**Computed bulk modulus and longitudinal speed of sound for crystals of space group P1**

The table lists bulk modulus and longitudinal speed of sound for 16 crystals of space group P1, calculated with PET-OMat-S in UPET.

```
crystal        bulk modulus (GPa)  longitudinal speed of sound (km/s)
Mg4Si3GeN8                    163                                 9.4
Fe4Sb3AsS4                    146                                 6.2
Si6PbC                         86                                 5.9
Ga6As3PN2                      85                                 5.4
Al2Ga4As3P3                    69                                 5.6
AlGaIn2Se3S3                   63                                 4.3
BeCu2GeTe3Se                   54                                 4.0
AlGa2In3As6                    54                                 4.3
Zn4TeSe2S                      53                                 4.2
SiGe2Pb                        48                                 3.8
Li2AlGa2Ge                     48                                 4.4
MgZnCd2Te2S2                   45                                 3.9
Al2GaInSb4                     45                                 4.0
Zn4Hg5Te6S3                    41                                 3.1
Sr4Ca2Li3Pt3                   20                                 2.8
Hf2Sn2TeSe4S3                   9                                 1.9
```

Longitudinal speed of sound and bulk modulus tend to rise together: where longitudinal speed of sound is higher, bulk modulus is usually higher. An exception: Li2AlGa2Ge has a higher longitudinal speed of sound than BeCu2GeTe3Se (4.4 km/s, 4.0 km/s), while its bulk modulus of 48 GPa is lower than the 54 GPa of BeCu2GeTe3Se. Whether all of these crystals can be made is not settled by calculations of this kind. Some are known only on paper.